## Calculated minimum direct gaps for crystals that contain indium

Using GPAW at the SCAN level, we computed the minimum direct gaps of 12 crystals that contain indium. The table collects these results. Each crystal structure was first relaxed with PBEsol, and the calculations started from these geometries. Mind that the mean atomic mass was not calculated in the same sense as the other columns: it is fixed by the chemical formula.

\begin{tabular}{lrrr}
\hline
crystal & structure & mean atomic mass (u) & minimum direct gap (eV) \\
\hline
Sc2GaInO6 & R3 & 37 & 4.50 \\
Li2ScInO4 & P-3m1 & 30 & 2.85 \\
ScInAg2O4 & P-3m1 & 55 & 2.06 \\
NaInSe2 & I4/mcm & 74 & 1.99 \\
Al5InAs6 & Pmm2 & 58 & 1.55 \\
AlInCu2O4 & P2/m & 42 & 1.48 \\
Y2AlInN4 & P3m1 & 47 & 1.46 \\
ScInN2 & P4/mmm & 47 & 1.36 \\
InCuO2 & P6\_3/mmc & 53 & 1.17 \\
Ga2InN3 & P6\_3mc & 49 & 0.90 \\
LiInSe2 & P3m1 & 70 & 0.57 \\
LiInS2 & Pmmm & 46 & 0.41 \\
\hline
\end{tabular}

We looked for a link between the minimum direct gap and the mean atomic mass in this table and found none that is clear. Split the table into the 4 crystals that contain scandium and the rest. The mean minimum direct gap is 2.69 eV in the first group and 1.19 eV in the second. No crystal in the table exceeds Sc2GaInO6 in minimum direct gap (4.50 eV), and none falls below LiInS2 (0.41 eV).